This table holds calculated effective electron mass and minimum direct gap of 13 single layers. Method: LDA, program: GPAW 26.7.0. Structures had been relaxed with r2SCAN before these calculations.

```
crystal     electron mass (mₑ)  minimum direct gap (eV)
CdCl2                      1.4                      3.9
CdBr2                      0.6                      3.3
CdI2                       0.7                      2.7
Ga3Se2S                    0.2                      2.1
In3Se2S                    0.2                      1.5
ZrHfSn2S8                  0.7                      1.5
VReS4                      0.5                      1.3
VReSe4                     0.6                      1.1
GeSn2Se3S3                 0.3                      1.1
ZrHfSn2Se8                 0.5                      0.9
ZrSn2Se3S3                 0.4                      0.8
HfSn2Se3S3                 0.3                      0.8
VReTe4                     0.9                      0.7
```

7 crystals here contain selenium. Their effective electron mass averages 0.4 mₑ, against 0.8 mₑ for the others. In this table the effective electron mass and the minimum direct gap show no clear relation.